The refractive index, density and static permittivity of 10 crystals of space group R3 that contain oxygen were determined by PBE calculations in VASP and are presented below.

<table>
<tr><th>crystal</th><th>long-wavelength refractive index</th><th>density (g/cm³)</th><th>static relative permittivity</th></tr>
<tr><td>YAl2GaO6</td><td>1.98</td><td>5.0</td><td>15.92</td></tr>
<tr><td>LuY2ScO6</td><td>2.07</td><td>6.0</td><td>18.14</td></tr>
<tr><td>AlIn3O6</td><td>2.16</td><td>6.5</td><td>13.81</td></tr>
<tr><td>ScGa2InO6</td><td>2.17</td><td>5.8</td><td>17.41</td></tr>
<tr><td>Ga3InO6</td><td>2.17</td><td>6.4</td><td>16.20</td></tr>
<tr><td>LaScAlBiO6</td><td>2.28</td><td>6.4</td><td>30.05</td></tr>
<tr><td>KNaTaNbO6</td><td>2.30</td><td>5.5</td><td>78.78</td></tr>
<tr><td>Li2MoSnO6</td><td>2.41</td><td>5.0</td><td>39.07</td></tr>
<tr><td>LiTi2SbO6</td><td>2.55</td><td>4.5</td><td>88.02</td></tr>
<tr><td>MgTi2GeO6</td><td>2.63</td><td>4.3</td><td>115.14</td></tr>
</table>

- The data indicate an inverse tendency: where the density is higher, the static permittivity is mostly lower.
- One departure from the trend concerns LaScAlBiO6 and YAl2GaO6: the density of LaScAlBiO6 is higher (6.4 g/cm³ versus 5.0 g/cm³), yet its static permittivity (30.05) is higher than that of YAl2GaO6 (15.92).
- The highest density in the table, 6.5 g/cm³, belongs to AlIn3O6, and the lowest, 4.3 g/cm³, to MgTi2GeO6.